## Calculated elastic constant C13, elastic constant C33, elastic constant C12 and formation energy for crystals that contain tantalum

This table gives the elastic constant C13, elastic constant C33, elastic constant C12 and formation energy of 8 crystals that contain tantalum. The values are results of calculations with PBEsol in the unnamed plane-wave code.

```
crystal,structure,C13 (GPa),C33 (GPa),C12 (GPa),formation energy (eV/atom)
Ta4NbC4,I4/m,115.65,660.70,167,-0.70
Ta2NbN3,P-62c,164.38,687.04,221,-1.34
Ta2WN3,P-6,220.41,626.86,270,-0.92
Ti2TaAl5,P4/mmm,70.59,219.32,113,-0.36
ZrTaC2,P-3m1,168.93,526.15,141,-0.81
ScTaMnCo,P4mm,94.73,298.14,129,-0.23
Sr3TaGa3Si2O14,P321,73.00,193.86,66,-2.74
TaAlCoRu,P4mm,149.57,393.86,189,-0.50
```

Of all entries, Ta2NbN3 has the highest elastic constant C33 (687.04 GPa). At the other end stands Sr3TaGa3Si2O14, with 193.86 GPa. Crystals with a higher elastic constant C33 tend to have a higher elastic constant C12 as well. The rule is not strict. Not every pair follows this. Ta4NbC4 has an elastic constant C33 of 660.70 GPa, and Ta2WN3 one of 626.86 GPa. The elastic constant C12 of Ta4NbC4 is lower, however, at 167 GPa compared with 270 GPa.